# Net spin moment per atom and mean nearest-neighbour distance of crystals that contain carbon

Using the unnamed code and PBE, we calculated the net spin moment per atom and mean nearest-neighbour distance of 11 crystals that contain carbon, and the table that follows lists them for each crystal.

```
crystal              net moment per atom (μB)  mean nearest-neighbour distance (Å)
FeCuC2O6 (R-3)                           0.50                                1.465
Fe3C2 (Pnma)                             0.79                                1.961
Ni8CN (Fm-3m)                            0.27                                2.019
Al2Co6C (P4/mmm)                         0.46                                2.141
Nb3CrC2N2 (P-6m2)                        0.25                                2.170
TiWCN (P3m1)                             0.21                                2.174
TiSi2GeSn2C2 (P3m1)                      0.29                                2.217
TiSiSnC (P3m1)                           0.30                                2.226
TiTa8AlC6 (P-6m2)                        0.03                                2.292
TiSnPb3C3 (P3m1)                         0.29                                2.324
Ca3TiP2C (P-6m2)                         0.00                                2.601
```

As for the net spin moment per atom, the two ends of the range are marked by Fe3C2 with 0.79 μB and by Ca3TiP2C with 0.00 μB. As a rule, though not without exceptions, the crystals whose mean nearest-neighbour distance is larger are those whose net spin moment per atom is smaller. Contrary to this tendency, TiSnPb3C3 has a larger mean nearest-neighbour distance than TiWCN (2.324 Å against 2.174 Å), while its net spin moment per atom is larger (0.29 μB against 0.21 μB). Grouping the crystals gives the following means for the net spin moment per atom: 0.19 μB for the 6 that contain titanium, and 0.45 μB for the remainder.